The table lists the mean nearest-neighbour distance and formation energy of 9 crystals of four elements, calculated with PBE in VASP 6.6.1. Values of the mean atomic mass were obtained from the formula, not from the calculations.

| crystal | structure | mean atomic mass (u) | mean nearest-neighbour distance (Å) | formation energy (eV/atom) |
|---|---|---|---|---|
| MgCd2Co3O6 | P3m1 | 43.5 | 2.00 | -1.05 |
| Li3NbFe3O8 | R-3m | 27.3 | 2.06 | -1.76 |
| HfMoPb3O7 | I4mm | 84.0 | 2.18 | -1.84 |
| Ca2SnPbO6 | P4/mmm | 50.2 | 2.22 | -1.75 |
| CoNi2PtSi4 | Pm | 60.5 | 2.31 | -0.56 |
| Mn4RhIr3Si4 | Pm | 84.3 | 2.44 | -0.55 |
| Al8Sb3As3P2 | P3m1 | 54.2 | 2.50 | -0.34 |
| TiTaSiGe | Pmn2_1 | 82.4 | 2.60 | -0.33 |
| Fe2Ni2PdIr3 | Pmm2 | 114.0 | 2.61 | -0.02 |

The mean nearest-neighbour distance tends to increase with the formation energy: crystals whose formation energy is higher mostly have a larger mean nearest-neighbour distance. An exception is MgCd2Co3O6: its formation energy is higher than that of HfMoPb3O7 (-1.05 eV/atom against -1.84 eV/atom), yet its mean nearest-neighbour distance is smaller (2.00 Å against 2.18 Å). The 4 crystals that contain oxygen have a mean formation energy of -1.60 eV/atom, compared with -0.36 eV/atom for the others. Fe2Ni2PdIr3 has the highest formation energy of all entries, -0.02 eV/atom, while HfMoPb3O7 has the lowest formation energy, -1.84 eV/atom.